# Table of formation energy, density and mean nearest-neighbour distance for crystals that contain barium

The table lists the formation energy, density and mean nearest-neighbour distance of 19 crystals that contain barium, calculated with MACE-MPA-0 in MACE 0.3.16. Mean atomic masses are derived from the formulas, not from the calculations.

\begin{tabular}{lrrrrr}
\hline
crystal & structure & formation energy (eV/atom) & mean atomic mass (u) & density (g/cm³) & mean nearest-neighbour distance (Å) \\
\hline
Ba2LaTaO6 & P4/mmm & -3.03 & 69 & 6.72 & 2.2925 \\
BaAl4 & I4/mmm & -0.24 & 49 & 3.43 & 2.8754 \\
BaCaYNbO6 & F-43m & -3.09 & 46 & 4.98 & 2.2291 \\
BaNa3Sr2P3 & Amm2 & -0.80 & 53 & 3.29 & 3.0273 \\
Ba2ZnOsO6 & Fm-3m & -2.04 & 63 & 7.46 & 2.1701 \\
Ba2SrRu3O9 & P4/mmm & -1.87 & 54 & 6.82 & 2.1731 \\
BaScSiGe & Amm2 & -0.48 & 71 & 4.32 & 2.7922 \\
Ba3SrTaNbO9 & P3m1 & -3.06 & 61 & 6.25 & 2.1908 \\
BaSiO3 & cubic perovskite & -2.58 & 43 & 6.24 & 2.0812 \\
Ba2S3 & I4\_1md & -1.64 & 74 & 4.10 & 2.7253 \\
BaSrZrHfO6 & I-4 & -3.45 & 59 & 6.69 & 2.2282 \\
BaSrHfTiO6 & P4/nmm & -3.38 & 55 & 6.65 & 2.1743 \\
Ba2SrHf3O9 & Cmmm & -3.52 & 69 & 7.88 & 2.2584 \\
Ba3SrZr2Sn2O12 & I4mm & -2.85 & 56 & 6.20 & 2.2573 \\
BaIrPbO4 & I4mm & -1.50 & 86 & 9.28 & 2.2017 \\
BaSrHf2O6 & P4\_2/mcm & -3.53 & 68 & 7.79 & 2.2286 \\
Ba2In2O5 & Ima2 & -2.19 & 65 & 6.06 & 2.2445 \\
BaLiAgGeSe4 & I-4 & -0.94 & 80 & 4.97 & 2.5856 \\
Ba2N & R-3m & -0.43 & 96 & 4.45 & 2.7809 \\
\hline
\end{tabular}

The mean nearest-neighbour distance is largest for BaNa3Sr2P3 and smallest for BaSiO3, at 3.0273 Å and 2.0812 Å respectively. A larger mean nearest-neighbour distance mostly goes with a lower density in these crystals. The trend does not hold for Ba2SrHf3O9 relative to BaSiO3: mean nearest-neighbour distance 2.2584 Å against 2.0812 Å, density 7.88 g/cm³ against 6.24 g/cm³. The crystal with the larger mean nearest-neighbour distance thus has the higher density. BaSrHfTiO6 and BaIrPbO4 have almost the same mean nearest-neighbour distance (2.1743 Å and 2.2017 Å) but clearly different density (6.65 g/cm³ and 9.28 g/cm³).

Such calculations leave open whether all of these crystals can be made. A part of them exists only on paper.